Calculations with PBE in ABINIT 10.8.3 gave the gap between filled and empty levels and defect formation energy listed here for 9 point defects in crystals that contain carbon.

\begin{tabular}{lrrrr}
\hline
crystal & crystal structure & defect & gap between filled and empty levels (eV) & defect formation energy (eV) \\
\hline
SiCO4 & C222\_1 & O interstitial, cell of 25 atoms & 4.942 & 2.213 \\
Zn3CS & R32 & S vacancy, cell of 29 atoms & 1.004 & 2.945 \\
HfSiC2 & P3m1 & C-on-Si antisite (site 2 of 3), cell of 36 atoms & 0.549 & 4.966 \\
SnC & wurtzite & Sn-on-C antisite, cell of 36 atoms & 0.346 & 1.311 \\
VGaC2 & R3m & C vacancy (next to 1 Ga and 3 V), cell of 27 atoms & 0.015 & 1.486 \\
SiC & wurtzite & C vacancy, cell of 35 atoms & 0.000 & 4.727 \\
In2TeC & R3m & In-on-Te antisite, −1\% biaxial strain in the (0001) plane, cell of 28 atoms & 0.000 & 1.233 \\
SiC2 & P3m1 & Si-on-C antisite (site 3 of 4), −1.2\% biaxial strain in the (0001) plane, cell of 24 atoms & 0.000 & 6.507 \\
Li2CO3 & C2/c & Li vacancy, cell of 35 atoms & 0.000 & 4.699 \\
\hline
\end{tabular}

We saw no clear link between the defect formation energy and the gap between filled and empty levels of these crystals.

Defect energies were for neutral defects, with atoms exchanged with the pure elements.